# Maximum atomic spin moment and gap between filled and empty levels of point defects in crystals that contain oxygen

The values of maximum atomic spin moment and gap between filled and empty levels in this table are calculated, not measured. They come from HSE06 runs in the unnamed plane-wave code for 14 point defects in crystals that contain oxygen. Before these calculations, each structure had been relaxed with LDA.

\begin{tabular}{lrrrr}
\hline
crystal & crystal structure & defect & max. spin moment of an atom (μB) & gap between filled and empty levels (eV) \\
\hline
YScAl2O6 & R3 & Hg-doped, cell of 40 atoms & 0.2 & 0.000 \\
ScZnInO4 & R3m & Zn-on-In antisite, cell of 28 atoms & 0.2 & 0.000 \\
ZrTi2Pb3O9 & Cm & Cl-doped, cell of 30 atoms & 0.3 & 0.000 \\
Ba2TiSnO6 & Fm-3m & Sn vacancy, cell of 39 atoms & 0.4 & 0.000 \\
La3LuO6 & Cm & La vacancy (site 3 of 3), cell of 29 atoms & 0.5 & 0.894 \\
ZrTi3O8 & Cmmm & Zr vacancy, cell of 47 atoms & 0.5 & 0.145 \\
BaTiO3 & Amm2 & Ti vacancy, +2.4\% biaxial strain in the (001) plane, cell of 29 atoms & 0.5 & 0.000 \\
AlInO3 & R3c & Al vacancy, cell of 39 atoms & 0.5 & 0.336 \\
Al3GaO6 & R3 & Al vacancy (site 3 of 3), cell of 39 atoms & 0.5 & 0.331 \\
Ba2ZrTiO6 & P4mm & Ti vacancy, cell of 39 atoms & 0.6 & 0.181 \\
La2O3 & C2/m & N-doped, −2.4\% biaxial strain in the (10-10) plane, cell of 40 atoms & 0.7 & 2.082 \\
La3YO6 & Cm & La vacancy (site 2 of 3), cell of 29 atoms & 0.7 & 0.141 \\
Ti2NbVO8 & Cm & Pb-doped, cell of 36 atoms & 1.3 & 1.446 \\
HfMnO3 & R3c & O vacancy, cell of 39 atoms & 4.1 & 2.168 \\
\hline
\end{tabular}

Sorting by maximum atomic spin moment roughly sorts by gap between filled and empty levels in the same direction. The match is not exact. The La vacancy in La3YO6 and the La vacancy in La3LuO6 do not fit the tendency. The maximum atomic spin moment is 0.7 μB for the La vacancy in La3YO6 and 0.5 μB for the La vacancy in La3LuO6. The gap between filled and empty levels is 0.141 eV for the La vacancy in La3YO6 and 0.894 eV for the La vacancy in La3LuO6, so the gap between filled and empty levels of the La vacancy in La3YO6 is smaller.